**Table of calculated density of states near the Fermi level and substitution energy for sulfur-doped crystals**

The table below lists the density of states near the Fermi level and substitution energy of 15 sulfur-doped crystals, calculated at the PBE+D3(BJ) level with GPAW 26.7.0.

| crystal | crystal structure | defect | DOS within 0.4 eV of the Fermi level (states/eV per atom) | substitution energy (eV) |
|---|---|---|---|---|
| PdPtTe2 | R3m | S-doped, cell of 28 atoms | 0.483 | 0.2 |
| Ti3Te4Se2 | P3m1 | S-doped, cell of 36 atoms | 0.462 | −0.5 |
| Hf2TeSe3 | P3m1 | S-doped, cell of 24 atoms | 0.400 | −0.5 |
| TaWSe4 | P-6m2 | S-doped, cell of 24 atoms | 0.362 | −0.5 |
| InAgI4 | P-3m1 | S-doped, cell of 36 atoms | 0.731 | 0.2 |
| PtSe2 | CdI2 type | S-doped, cell of 27 atoms | 0.261 | −0.1 |
| HfTaTe2Se2 | Pm | S-doped, cell of 24 atoms | 0.446 | −0.5 |
| TiMoSe4 | P-6m2 | S-doped, cell of 24 atoms | 0.277 | −0.4 |
| HfSnSe4 | P2/m | S-doped, cell of 24 atoms | 0.214 | −0.4 |
| CuIBr | P-4m2 | S-doped, cell of 24 atoms | 0.963 | 1.3 |
| HfSn3Se8 | P2/m | S-doped, cell of 24 atoms | 0.139 | −0.2 |
| TaMoSe4 | P-6m2 | S-doped, cell of 24 atoms | 0.364 | −0.4 |
| TaAsCl | P-6m2 | S-doped, cell of 24 atoms | 0.465 | −0.9 |
| HfTeSe | P3m1 | S-doped, cell of 27 atoms | 0.218 | −0.5 |
| TiPtSe4 | P-3m1 | S-doped, cell of 24 atoms | 0.315 | −0.4 |

The highest density of states near the Fermi level in the table is found for S-doped CuIBr, at 0.963 states/eV per atom, and the lowest for S-doped HfSn3Se8, at 0.139 states/eV per atom. The data do not reveal a clear dependence of the substitution energy on the density of states near the Fermi level. The 11 crystals that contain selenium have a mean density of states near the Fermi level of 0.314 states/eV per atom, while the remaining ones average 0.660 states/eV per atom.

The defects considered here are neutral, with energies given for atoms exchanged with the pure elements.